Below are density of states near the Fermi level and defect formation energy of 9 point defects in crystals that contain titanium. All values come from r2SCAN calculations in VASP 6.6.1.

```
crystal      crystal structure                                                      defect  DOS within 0.4 eV of the Fermi level (states/eV per atom)  defect formation energy (eV)
Hf4TiC5                   R-3m                                Ti vacancy, cell of 39 atoms                                                      0.236                         9.627
TiNbB2                    Amm2                            B interstitial, cell of 29 atoms                                                      0.331                         2.261
Ti4Si7Ge                    C2                            O interstitial, cell of 25 atoms                                                      0.337                        -1.022
Ti4CN3                    Cmmm             C-on-N antisite (site 1 of 2), cell of 32 atoms                                                      0.341                         1.763
Ti6CN5                    C2/m                   N vacancy (site 3 of 3), cell of 23 atoms                                                      0.377                         3.209
TiMo7N8                   P3m1           Ti-on-Mo antisite (site 1 of 3), cell of 32 atoms                                                      0.431                        -2.513
Ti3NbO8                   Cmmm                   O vacancy (site 2 of 3), cell of 23 atoms                                                      0.482                         6.113
Ti4Ni3IrSi4                 Pm           Ir-on-Ni antisite (site 3 of 3), cell of 24 atoms                                                      0.578                        -0.421
Ti3WSi3Ge                   Pm  Ti vacancy (next to 2 Ge, 4 Si and 6 Ti), cell of 31 atoms                                                      0.602                         2.699
```

The defect formation energy and the density of states near the Fermi level show no clear relation in this table. The density of states near the Fermi level ranges from 0.236 states/eV per atom for the Ti vacancy in Hf4TiC5 to 0.602 states/eV per atom for the Ti vacancy in Ti3WSi3Ge. Energies are given for neutral defects, referenced to the pure elements as the source and sink of atoms.